### Volume per atom, density and minimum direct gap for a set of crystals of space group P-3m1

We calculated the volume per atom, density and minimum direct gap of 12 crystals of space group P-3m1. The method was AM05, and the program was Quantum ESPRESSO. The results fill the table below. The mean atomic mass is simply worked out from the chemical formula, not from the calculations.

<table>
<tr><th>crystal</th><th>volume per atom (Å³)</th><th>density (g/cm³)</th><th>minimum direct gap (eV)</th><th>mean atomic mass (u)</th></tr>
<tr><td>BaAg2Se2</td><td>25.5</td><td>6.66</td><td>0.616</td><td>102.2</td></tr>
<tr><td>BaCaLi2Sb2</td><td>27.3</td><td>4.41</td><td>0.671</td><td>72.5</td></tr>
<tr><td>BaCaLi2As2</td><td>23.1</td><td>4.08</td><td>0.846</td><td>56.9</td></tr>
<tr><td>BaAg2S2</td><td>23.0</td><td>6.02</td><td>0.908</td><td>83.4</td></tr>
<tr><td>Si5Ge</td><td>20.5</td><td>2.87</td><td>1.065</td><td>35.5</td></tr>
<tr><td>Rb2PtC2</td><td>26.4</td><td>4.91</td><td>1.084</td><td>78.0</td></tr>
<tr><td>BaMg2Sb2</td><td>31.9</td><td>4.47</td><td>1.529</td><td>85.9</td></tr>
<tr><td>Sc2AlN3</td><td>10.2</td><td>4.30</td><td>1.769</td><td>26.5</td></tr>
<tr><td>Sc2GaN3</td><td>10.6</td><td>5.28</td><td>1.948</td><td>33.6</td></tr>
<tr><td>Sc2InN3</td><td>11.6</td><td>5.87</td><td>2.063</td><td>41.1</td></tr>
<tr><td>Lu2SO2</td><td>14.7</td><td>9.35</td><td>3.097</td><td>82.8</td></tr>
<tr><td>Y2SO2</td><td>16.1</td><td>4.99</td><td>3.323</td><td>48.4</td></tr>
</table>

The volume per atom ranges from 10.2 Å³ for Sc2AlN3 up to 31.9 Å³ for BaMg2Sb2. There is a clear trend. A higher mean atomic mass tends to come with a larger volume per atom. A few crystals may break it. The tendency does not hold for BaAg2S2 and BaCaLi2Sb2. With 83.4 u against 72.5 u, BaAg2S2 has the higher mean atomic mass, but with 23.0 Å³ against 27.3 Å³, its volume per atom is smaller. Lu2SO2 breaks the pattern too when set beside BaCaLi2As2. It has the higher mean atomic mass of the two, 82.8 u against 56.9 u. Its volume per atom of 14.7 Å³ is still smaller than the 23.1 Å³ found for BaCaLi2As2. The series Sc2AlN3 10.2 Å³, Sc2GaN3 10.6 Å³, Sc2InN3 11.6 Å³ swaps one element for the next one down its group. The volume per atom increases at each step.